Crystals that contain cadmium, calculated density and mean nearest-neighbour distance

The table lists the density and mean nearest-neighbour distance of 19 crystals that contain cadmium, calculated with PET-MAD-S 1.6 in UPET. The mean atomic mass is not a calculated result but follows from the formula.

```json
[
  {"crystal": "CdRh2Sn", "structure": "Heusler", "density (g/cm³)": 11.019, "mean atomic mass (u)": 109.23, "mean nearest-neighbour distance (Å)": 2.7756},
  {"crystal": "Sr2InCdHg4", "structure": "R-3m", "density (g/cm³)": 9.472, "mean atomic mass (u)": 150.60, "mean nearest-neighbour distance (Å)": 3.2224},
  {"crystal": "GaCdCu", "structure": "Pmmm", "density (g/cm³)": 7.603, "mean atomic mass (u)": 81.89, "mean nearest-neighbour distance (Å)": 2.5661},
  {"crystal": "Zn2CdO3", "structure": "Cmc2_1", "density (g/cm³)": 6.151, "mean atomic mass (u)": 48.53, "mean nearest-neighbour distance (Å)": 1.9972},
  {"crystal": "Zn2Cd3HgTe6", "structure": "P3m1", "density (g/cm³)": 6.018, "mean atomic mass (u)": 119.51, "mean nearest-neighbour distance (Å)": 2.7441},
  {"crystal": "AlCd", "structure": "Fd-3m", "density (g/cm³)": 5.936, "mean atomic mass (u)": 69.70, "mean nearest-neighbour distance (Å)": 2.9368},
  {"crystal": "ZnCdMo2O8", "structure": "P2", "density (g/cm³)": 5.886, "mean atomic mass (u)": 41.47, "mean nearest-neighbour distance (Å)": 1.8638},
  {"crystal": "Mg2CdPbF8", "structure": "I4/mmm", "density (g/cm³)": 5.770, "mean atomic mass (u)": 43.35, "mean nearest-neighbour distance (Å)": 2.2425},
  {"crystal": "ZnCd3S4", "structure": "Cmmm", "density (g/cm³)": 5.656, "mean atomic mass (u)": 66.36, "mean nearest-neighbour distance (Å)": 2.5452},
  {"crystal": "Cd5Te4Se", "structure": "R3m", "density (g/cm³)": 5.638, "mean atomic mass (u)": 115.14, "mean nearest-neighbour distance (Å)": 2.7820},
  {"crystal": "MgCdSe2", "structure": "R-3m", "density (g/cm³)": 5.630, "mean atomic mass (u)": 73.66, "mean nearest-neighbour distance (Å)": 2.7722},
  {"crystal": "Zn2Cd4Te3Se3", "structure": "Cm", "density (g/cm³)": 5.591, "mean atomic mass (u)": 100.01, "mean nearest-neighbour distance (Å)": 2.5856},
  {"crystal": "CdF2", "structure": "rutile", "density (g/cm³)": 5.467, "mean atomic mass (u)": 50.14, "mean nearest-neighbour distance (Å)": 2.2121},
  {"crystal": "RbYCdAs2", "structure": "Cmc2_1", "density (g/cm³)": 5.254, "mean atomic mass (u)": 87.33, "mean nearest-neighbour distance (Å)": 2.9090},
  {"crystal": "Cd2SeS", "structure": "P3m1", "density (g/cm³)": 5.160, "mean atomic mass (u)": 83.96, "mean nearest-neighbour distance (Å)": 2.5736},
  {"crystal": "ZnCd2TeS2", "structure": "Cm", "density (g/cm³)": 5.083, "mean atomic mass (u)": 80.32, "mean nearest-neighbour distance (Å)": 2.5002},
  {"crystal": "CdSi4", "structure": "Fmmm", "density (g/cm³)": 3.962, "mean atomic mass (u)": 44.95, "mean nearest-neighbour distance (Å)": 2.4423},
  {"crystal": "K2ZnCdP2", "structure": "P-6m2", "density (g/cm³)": 3.383, "mean atomic mass (u)": 52.99, "mean nearest-neighbour distance (Å)": 2.7892},
  {"crystal": "MgCdC2S6", "structure": "R-3", "density (g/cm³)": 3.030, "mean atomic mass (u)": 35.31, "mean nearest-neighbour distance (Å)": 1.8986}
]
```

Of the crystals listed, Sr2InCdHg4 has the largest mean nearest-neighbour distance (3.2224 Å) and ZnCdMo2O8 the smallest mean nearest-neighbour distance (1.8638 Å). The mean nearest-neighbour distance and the mean atomic mass generally rise together across the table. The tendency does not hold for AlCd and Zn2Cd3HgTe6. The mean nearest-neighbour distance of AlCd is larger, 2.9368 Å against 2.7441 Å, but its mean atomic mass, 69.70 u, is lower than that of Zn2Cd3HgTe6, 119.51 u. It is not clear from such calculations that all of these crystals can be made, and some of them are purely hypothetical.